### Tungsten-doped crystals: change in volume per atom, density of states near the Fermi level, substitution energy and distance to the site's neighbours

Below are the change in volume per atom, density of states near the Fermi level, substitution energy and distance to the site's neighbours of 14 tungsten-doped crystals. Each value was computed with PBEsol in Quantum ESPRESSO.

```
crystal,crystal structure,defect,change in volume (%),DOS within 0.4 eV of the Fermi level (states/eV per atom),substitution energy (eV),mean distance to neighbours (Å)
Mo,bcc,"W-doped, cell of 32 atoms",0.083,0.6,-0.01,2.712
HfB2,P6/mmm,"W-doped, cell of 24 atoms",-1.779,0.2,2.67,2.467
ZrAl3,I4/mmm,"W-doped, cell of 32 atoms",-1.860,0.3,2.17,2.836
TaB2,P6/mmm,"W-doped, cell of 24 atoms",-0.529,0.3,1.74,2.415
TiMoN2,P6_3/mmc,"W-doped, cell of 32 atoms",0.155,0.4,0.11,2.121
V,bcc,"W-doped, cell of 32 atoms",0.660,1.6,-0.17,2.593
Zr3Ta3Mo2Si4,Amm2,"W-doped, cell of 24 atoms",-0.059,0.6,0.20,3.019
Hf2TiCN2,I4mm,"W-doped, cell of 30 atoms",0.151,0.3,3.06,2.238
TaVC2,I4_1/amd,"W-doped, cell of 32 atoms",-0.559,0.5,1.31,2.148
TiB2,P6/mmm,"W-doped, cell of 24 atoms",-0.024,0.2,2.16,2.370
TaCd3,P4/mmm,"W-doped, +0.5% biaxial strain in the (001) plane, cell of 32 atoms",-0.407,0.4,1.09,2.968
RuO2,P4_2/mnm,"W-doped, cell of 24 atoms",1.622,0.6,-2.93,1.939
TiMo3,Pm-3n,"W-doped, cell of 32 atoms",0.102,0.9,0.10,2.897
NbCrN,P4/nmm,"W-doped, cell of 24 atoms",-0.572,0.4,1.78,2.142
```

W-doped Zr3Ta3Mo2Si4 has the largest distance to the site's neighbours in the table (3.019 Å). The smallest distance to the site's neighbours is found for W-doped RuO2 (1.939 Å). In this set of crystals, distance to the site's neighbours and change in volume per atom appear to be unrelated. The mean distance to the site's neighbours is 2.167 Å for the 3 crystals that contain nitrogen and 2.579 Å for all others.

Here the defects are neutral. In computing their energies, atoms are taken from or returned to the pure elements.